# Survey of crystals of space group P3m1 that contain arsenic: band gaps

For 14 crystals of space group P3m1 that contain arsenic, the band gaps were calculated with rSCAN, using GPAW. The table collects the results. The geometries are those obtained by relaxing each crystal with r2SCAN. The mean atomic mass is not a calculated result. It follows directly from the formula.

| crystal | band gap (eV) | mean atomic mass (u) |
|---|---|---|
| In2SbAs | 0.000 | 106.6 |
| Al3Bi2As | 0.000 | 95.6 |
| GaIn5As3P3 | 0.349 | 80.1 |
| GaIn2AsP2 | 0.417 | 72.7 |
| Al3Sb2As | 0.803 | 66.6 |
| AlInAsP | 1.658 | 61.9 |
| Al5Ga3As8 | 1.337 | 59.0 |
| Al2GaAs3 | 1.599 | 58.1 |
| Al2InAsP2 | 1.692 | 50.9 |
| Al2BAs3 | 0.688 | 48.3 |
| Al5GaAs3P3 | 1.629 | 43.5 |
| Al2GaAsP2 | 1.737 | 43.4 |
| Al3AsP2 | 1.686 | 36.3 |
| Al2BAsP2 | 0.855 | 33.6 |

For the band gap, the mean is 1.244 eV over the 11 crystals that contain aluminium and 0.255 eV over all others. There is a tendency for the band gap to be smaller in crystals whose mean atomic mass is higher. Compare Al2InAsP2 with Al2BAsP2: a higher mean atomic mass for Al2InAsP2 (50.9 u against 33.6 u) comes with a larger band gap (1.692 eV against 0.855 eV). The trend also fails for AlInAsP relative to Al2BAs3. Although its mean atomic mass is higher (61.9 u versus 48.3 u), AlInAsP has a band gap of 1.658 eV, which is larger than the 0.688 eV of Al2BAs3.